Computed values of density of states near the Fermi level and work function across films that contain vanadium

The table below lists the density of states near the Fermi level and work function of 8 films that contain vanadium, calculated with r2SCAN+rVV10 in VASP 6.6.1. The crystal structures used in these calculations had previously been relaxed with PBE.

```
crystal       crystal structure    film  DOS within 0.2 eV of the Fermi level (states/eV per atom)  work function (eV)
VPt2(001)                  Immm   8.4 Å                                                      1.237                5.27
V2Cl(001)                  C222   5.7 Å                                                      2.220                4.70
V3Ga(010)                  Cmmm   4.2 Å                                                      0.982                4.63
VW3Si8(010)                Immm   7.9 Å                                                      0.585                4.57
TaVH(010)                  Fdd2   9.1 Å                                                      0.634                4.54
VSi2(0001)               P6_222  10.6 Å                                                      0.869                4.24
TiVSi4(001)                P2/c   8.1 Å                                                      0.578                4.23
TiVW2N2(100)               Imm2   8.4 Å                                                      0.620                3.94
```

- At the two ends of the range in work function are TiVW2N2(100), with 3.94 eV, and VPt2(001), with 5.27 eV.
- Crystals with a higher density of states near the Fermi level tend to have a larger work function as well, although the relation is not strict.
- Not every pair follows the trend, however. VSi2(0001) has a higher density of states near the Fermi level than VW3Si8(010), with 0.869 states/eV per atom compared with 0.585 states/eV per atom, but its work function of 4.24 eV is smaller than the 4.57 eV of VW3Si8(010).